The table lists the elastic constant C44, shear modulus and formation energy of 9 crystals of space group P-6m2. All values were calculated with PET-OMat-S in UPET 0.3.1.

```
crystal    C44 (GPa)  shear modulus (GPa)  formation energy (eV/atom)
TaV4N5         208.0                  243                     -1.1859
Cr4MoN5        119.0                  171                     -0.5293
TaW2N3         107.2                  148                     -0.5265
CoRhRu2        107.3                  128                      0.0950
V3Mn3Sn2        54.0                   53                     -0.0053
SiSn            28.9                   35                      0.1279
V6BiSb           8.5                   22                      0.0465
In2Ag3Au3       25.4                   21                     -0.1151
Rb6AsP           4.0                    4                     -0.2040
```

The largest value of the shear modulus is 243 GPa, for TaV4N5. The smallest is 4 GPa, for Rb6AsP. Crystals with a higher shear modulus mostly have a higher elastic constant C44.

One exception is TaW2N3. It has a higher shear modulus than CoRhRu2 (148 GPa against 128 GPa), but a lower elastic constant C44 (107.2 GPa against 107.3 GPa). Split the table into the 3 crystals that contain nitrogen and the rest. The mean shear modulus is 187 GPa for the first group and 44 GPa for the second.